6 crystals of four elements were calculated with r2SCAN in Quantum ESPRESSO. The table gives their band gap and effective hole mass. Structures were relaxed beforehand with PBEsol. Mean atomic mass needs no calculation. The formula fixes it.

| crystal | structure | band gap (eV) | hole mass (mₑ) | mean atomic mass (u) |
|---|---|---|---|---|
| Na2IBrO6 | P2_1 | 4.3 | 2.521 | 34.9 |
| Cs2LiAgCl4 | P4mm | 3.2 | 1.691 | 65.3 |
| La2MgTiO6 | P4/mmm | 2.4 | 1.013 | 44.6 |
| CsRbPt3S4 | Fmm2 | 1.8 | 1.125 | 103.5 |
| CaZn2CdO4 | Amm2 | 1.2 | 0.737 | 43.4 |
| HgSiCS | P3m1 | 0.4 | 0.286 | 68.2 |

As a rule, the entries with larger effective hole masses also show larger band gaps. Compare CsRbPt3S4 with La2MgTiO6: effective hole mass 1.125 mₑ and 1.013 mₑ, band gap 1.8 eV and 2.4 eV. Here the larger effective hole mass comes with the smaller band gap. The band gap is largest for Na2IBrO6 at 4.3 eV and smallest for HgSiCS at 0.4 eV.